**Density, formation energy and basal-plane phonon-limited electron mobility at 300 K of crystals of space group P3m1**

The table lists the density, formation energy and basal-plane phonon-limited electron mobility at 300 K of 9 crystals of space group P3m1, calculated with r2SCAN in VASP 6.6.1. For the mobility, the bands were fitted to HSE06 in VASP, and the electron–phonon couplings come from a GGA in Quantum ESPRESSO.

```
crystal    density (g/cm³)  formation energy (eV/atom)  basal-plane phonon-limited electron mobility at 300 K (cm²/(V s))
HfZnN2                 9.4                       -1.25                                                               33.4
MgSnPbS3               5.4                       -0.85                                                               61.2
AlSiCN                 3.2                       -0.99                                                              371.5
Al2BP3                 2.5                       -0.40                                                              404.9
InSiCN                 5.6                       -0.20                                                              679.0
GaSiCN                 4.8                       -0.56                                                              939.9
AlGaIn2N4              6.0                       -0.55                                                             1230.1
AlGa2As3               4.7                       -0.52                                                             6092.3
AlGa2Sb3               5.1                       -0.24                                                            20484.4
```

At 20484.4 cm²/(V s), the basal-plane phonon-limited electron mobility at 300 K of AlGa2Sb3 is the highest in the table. That of HfZnN2, at 33.4 cm²/(V s), is the lowest. Where the basal-plane phonon-limited electron mobility at 300 K is higher, the formation energy is usually higher as well. Compared with InSiCN, AlGa2As3 has the higher basal-plane phonon-limited electron mobility at 300 K (6092.3 cm²/(V s) against 679.0 cm²/(V s)) and still the lower formation energy (-0.52 eV/atom against -0.20 eV/atom). For the 4 crystals that contain gallium, the mean basal-plane phonon-limited electron mobility at 300 K comes to 7186.7 cm²/(V s). For the others it comes to 310.0 cm²/(V s). With one element replaced by the next in its group, the basal-plane phonon-limited electron mobility at 300 K goes up at some steps and down at others: AlSiCN 371.5 cm²/(V s), GaSiCN 939.9 cm²/(V s), InSiCN 679.0 cm²/(V s).